### Calculated values of lattice parameter a, minimum optical phonon frequency and formation energy across crystals of space group I-42d

This table collects the calculated lattice parameter a, minimum optical phonon frequency and formation energy of 10 crystals of space group I-42d. GPAW serves for all calculations, which use r2SCAN.

```
crystal  a (Å)  min. optical phonon at Γ (cm⁻¹)  formation energy (eV/atom)
AlAuTe2  6.262                            19.98                       -0.36
ZnSnSb2  6.294                            49.70                       -0.11
ZnGeAs2  5.667                            75.48                       -0.24
SiGe2Sn  5.838                            71.91                        0.04
GaAgTe2  6.349                            32.71                       -0.35
CuInS2   5.527                            71.01                       -0.66
Si2GeC   4.982                           161.55                        0.12
ZnSnAs2  5.855                            66.68                       -0.27
CdGeAs2  5.974                            46.74                       -0.16
GaCuSe2  5.620                            64.91                       -0.58
```

Si2GeC has the highest minimum optical phonon frequency in the table (161.55 cm⁻¹), and AlAuTe2 has the lowest minimum optical phonon frequency (19.98 cm⁻¹). A larger lattice parameter a mostly goes with a lower minimum optical phonon frequency in this set. The trend does not hold for ZnGeAs2 and CuInS2. Although the lattice parameter a of ZnGeAs2 is larger (5.667 Å against 5.527 Å), its minimum optical phonon frequency is higher (75.48 cm⁻¹ against 71.01 cm⁻¹). The 4 crystals that contain germanium have a mean minimum optical phonon frequency of 88.92 cm⁻¹, and the remaining ones a mean minimum optical phonon frequency of 50.83 cm⁻¹.